Calculated minimum direct gap, electron affinity and ionisation energy of films with (010) faces

The minimum direct gap, electron affinity and ionisation energy of 15 films with (010) faces were obtained from PBE calculations run in GPAW 26.7.0, and the results are tabulated here. The crystal structures had been relaxed with PBEsol before these calculations.

```
crystal	crystal structure	film	minimum direct gap (eV)	electron affinity (eV)	ionisation energy (eV)
Al2GaP3(010)	Imm2	17.4 Å	1.66	4.29	5.5
Hf2TiO6(010)	–	8 Å, Ti at the surface	2.25	2.56	4.8
GaAlAs2(010)	Cm	6.0 Å	0.41	4.82	5.1
Ge3Sn2Te3Se2(010)	Cm	4.2 Å	0.71	3.66	4.3
ZnCd3HgTe5(010)	Cm	9.1 Å	1.39	3.74	5.1
TiGeO4(010)	Cmmm	9.6 Å	0.79	6.62	7.4
Mg2Zn2Te3S(010)	Cm	10.6 Å	2.11	3.39	5.5
LiC(010)	Immm	4.8 Å	3.68	2.12	5.8
GaAlN2(010)	Pmc2_1	5.4 Å	2.56	3.41	5.8
Bi3SbTe3S3(010)	Cm	6.3 Å	1.06	3.89	4.8
SnSiO4(010)	Cmmm	6.4 Å	1.66	5.72	7.4
ScAl2InN4(010)	–	12 Å, Sc at the surface	1.24	2.32	3.6
Li3AlGa2O6(010)	C2/m	13.0 Å	2.79	2.93	5.7
PbF2(010)	Pnma	3.9 Å	4.56	1.93	6.5
AlGa5P6(010)	Cm	17.3 Å	1.58	4.34	5.4
```

No crystal in the table had a minimum direct gap above that of PbF2(010), which was 4.56 eV, or below that of GaAlAs2(010), which was 0.41 eV. Where the minimum direct gap was larger, the electron affinity was usually smaller. SnSiO4(010) and Ge3Sn2Te3Se2(010) went against this. With a minimum direct gap of 1.66 eV, SnSiO4(010) exceeded Ge3Sn2Te3Se2(010), at 0.71 eV, yet the electron affinity of SnSiO4(010) was 5.72 eV and thus larger than the 3.66 eV of Ge3Sn2Te3Se2(010). Another exception concerned GaAlN2(010) and ScAl2InN4(010). Although GaAlN2(010) had the larger minimum direct gap, at 2.56 eV against 1.24 eV, its electron affinity was larger, at 3.41 eV against 2.32 eV for ScAl2InN4(010).